### Calculated density of states near the Fermi level and defect formation energy for point defects in crystals that contain silver

Here are the density of states near the Fermi level and defect formation energy I got for 15 point defects in crystals that contain silver. All values were calculated in GPAW with r2SCAN.

```
crystal     crystal structure                                                                   defect  DOS within 0.4 eV of the Fermi level (states/eV per atom)  defect formation energy (eV)
AlAgRhRu                F-43m                                             Ru vacancy, cell of 31 atoms                                                       0.95                        -0.636
YAg                 CsCl type                                              Y vacancy, cell of 31 atoms                                                       0.70                         1.442
Ti2Ag2SiGe             Pmn2_1  Ti-on-Ag antisite (next to 2 Ag, 3 Ge, 1 Si and 6 Ti), cell of 24 atoms                                                       0.66                        -1.324
Ta2Al5Ag               P4/mmm                                             Ag vacancy, cell of 31 atoms                                                       0.53                         0.633
CaAg                     Cmcm                                             Ca vacancy, cell of 23 atoms                                                       0.49                         1.991
AgO                  P4_2/mmc                                         H interstitial, cell of 33 atoms                                                       0.47                         2.035
AgInTe2                  R-3m                                      Te-on-In antisite, cell of 28 atoms                                                       0.39                         0.924
SrAg2Ge2               I4/mmm                                             Ag vacancy, cell of 24 atoms                                                       0.35                         0.943
Li3Ag                   Fm-3m                       Ag-on-Li antisite (next to 8 Li), cell of 32 atoms                                                       0.34                         0.298
Li2InAg                 F-43m                                             Ag vacancy, cell of 31 atoms                                                       0.32                         1.164
CdAg                CsCl type                                             Cd vacancy, cell of 31 atoms                                                       0.28                         0.900
LiAlAg2               Heusler                                             Ag vacancy, cell of 31 atoms                                                       0.27                         0.830
AgAu3              Cu3Au type                                      Au-on-Ag antisite, cell of 32 atoms                                                       0.27                         0.302
NaAg2             cubic Laves                                         H interstitial, cell of 25 atoms                                                       0.26                         0.488
Ag3As                P6_3/mmc                                        Ag interstitial, cell of 25 atoms                                                       0.24                         1.347
```

- In terms of density of states near the Fermi level, the Ru vacancy in AlAgRhRu was at the top with 0.95 states/eV per atom and the Ag interstitial in Ag3As at the bottom with 0.24 states/eV per atom.
- Plotting the defect formation energy against the density of states near the Fermi level for these crystals gave no clear pattern.
- I split the table into the 3 crystals that contain aluminium and the remainder. The mean density of states near the Fermi level was 0.58 states/eV per atom for the first group and 0.40 states/eV per atom for the second.

Defect energies were computed for neutral defects, with atoms exchanged with the pure elements.